Lattice parameters a for a set of crystals with the zinc-blende structure

Below are 8 crystals with the zinc-blende structure with their lattice parameters a, as calculated using VASP 6.6.1 with optB86b-vdW. The mean atomic mass is not a calculated result. It follows directly from the formula.

| crystal | a (Å) | mean atomic mass (u) |
|---|---|---|
| GaAs | 5.706 | 72.3 |
| GaSb | 6.164 | 95.7 |
| HgSe | 6.211 | 139.8 |
| HgTe | 6.586 | 164.1 |
| GaF | 5.608 | 44.4 |
| BeTe | 5.652 | 68.3 |
| HgS | 5.949 | 116.3 |
| BAs | 4.809 | 42.9 |

At the top of the lattice parameter a range sits HgTe with 6.586 Å. At the bottom is BAs with 4.809 Å. By and large, mean atomic mass increases along with lattice parameter a across these crystals. Compare GaSb with HgS. The lattice parameter a of GaSb is larger (6.164 Å against 5.949 Å), yet its mean atomic mass (95.7 u) is lower than that of HgS (116.3 u). Each step in HgS 5.949 Å, HgSe 6.211 Å, HgTe 6.586 Å swaps one element for a heavier member of the same group, and each step raises the lattice parameter a. Splitting the table, the 3 crystals that contain mercury average 6.249 Å in lattice parameter a, while the remaining ones average 5.588 Å.